# Table of volume per atom, band gap and formation energy for crystals that contain gallium

All 8 crystals that contain gallium in the table were run through VASP with PBEsol to obtain their volume per atom, band gap and formation energy.

| crystal | structure | volume per atom (Å³) | band gap (eV) | formation energy (eV/atom) |
|---|---|---|---|---|
| K3GaO3 | C2/m | 17.649 | 2.8 | -1.67 |
| Ga2In5P7 | R3m | 23.865 | 0.6 | -0.23 |
| AlGaAg2O4 | Pc | 12.976 | 0.5 | -1.56 |
| Al5GaSb5As | Pm | 28.117 | 0.4 | -0.14 |
| Li8Al3GaRh4 | P-43m | 13.050 | 0.0 | -0.45 |
| TaGaP | P-62m | 15.398 | 0.0 | -0.25 |
| Ga3InSb4 | P-43m | 30.072 | 0.0 | -0.10 |
| Ga5Sb4N | Imm2 | 24.232 | 0.0 | -0.03 |

Range of volume per atom: from 12.976 Å³ for AlGaAg2O4 up to 30.072 Å³ for Ga3InSb4. On the whole, volume per atom and formation energy rise together. Where the volume per atom is larger, the formation energy is mostly higher too. Compared with Li8Al3GaRh4, K3GaO3 has a larger volume per atom, 17.649 Å³ against 13.050 Å³, and nevertheless a lower formation energy, -1.67 eV/atom against -0.45 eV/atom. Averaged over the 3 crystals that contain antimony, the volume per atom is 27.474 Å³. The remaining crystals average 16.588 Å³. With almost equal volume per atom, 12.976 Å³ for AlGaAg2O4 and 13.050 Å³ for Li8Al3GaRh4, the two still end up far apart in formation energy, at -1.56 eV/atom and -0.45 eV/atom.

With PBEsol, calculated band gaps tend to come out smaller than measured values.